We calculate the Poisson's ratio and Young's modulus of 14 crystals that contain germanium. We use rev-vdW-DF2 and run the calculations in VASP 6.6.1. The table below shows the results. We list the mean atomic mass for comparison. It comes from the formula, not from the calculations.

| crystal | structure | Poisson's ratio | mean atomic mass (u) | Young's modulus (GPa) |
|---|---|---|---|---|
| GeTe | Pnma | 0.074 | 100.11 | 75.1 |
| Ge2TeSe | P4/mmm | 0.191 | 87.96 | 100.2 |
| Ge2SeS | P4/mmm | 0.195 | 64.07 | 114.7 |
| GeS | rock salt | 0.196 | 52.34 | 120.6 |
| GeSe | rock salt | 0.202 | 75.80 | 106.4 |
| GeS | Pnma | 0.206 | 52.34 | 56.1 |
| Ge2SeS | Pmn2_1 | 0.218 | 64.07 | 48.9 |
| GeSnS2 | Pmc2_1 | 0.223 | 63.86 | 55.6 |
| GeSe | Pnma | 0.238 | 75.80 | 46.0 |
| Si3GeS8 | I-42m | 0.262 | 34.45 | 50.1 |
| Ge3SnO6 | R3 | 0.266 | 43.26 | 58.8 |
| La2GeI2 | R-3m | 0.267 | 120.85 | 33.1 |
| SiGe3S8 | I-42m | 0.269 | 41.87 | 46.0 |
| InGeTe3 | P-31m | 0.269 | 114.05 | 35.2 |

As a rule, a higher Poisson's ratio comes with a lower Young's modulus. The rule is a tendency, not a law. Ge2SeS (Pmn2_1) has a Poisson's ratio of 0.218 and a Young's modulus of 48.9 GPa. Ge3SnO6 has a higher Poisson's ratio, 0.266. Its Young's modulus, 58.8 GPa, is nonetheless higher. This pair goes against the trend. Compare GeSe (rock salt) with GeS (Pnma). The Poisson's ratio is almost equal (0.202 and 0.206). The Young's modulus is not (106.4 GPa and 56.1 GPa). Follow one element down its group: GeS (Pnma) 56.1 GPa, GeSe (Pnma) 46.0 GPa, GeTe 75.1 GPa. The Young's modulus does not change in one direction. GeS (rock salt) has the highest Young's modulus in the table, at 120.6 GPa. La2GeI2 has the lowest, at 33.1 GPa.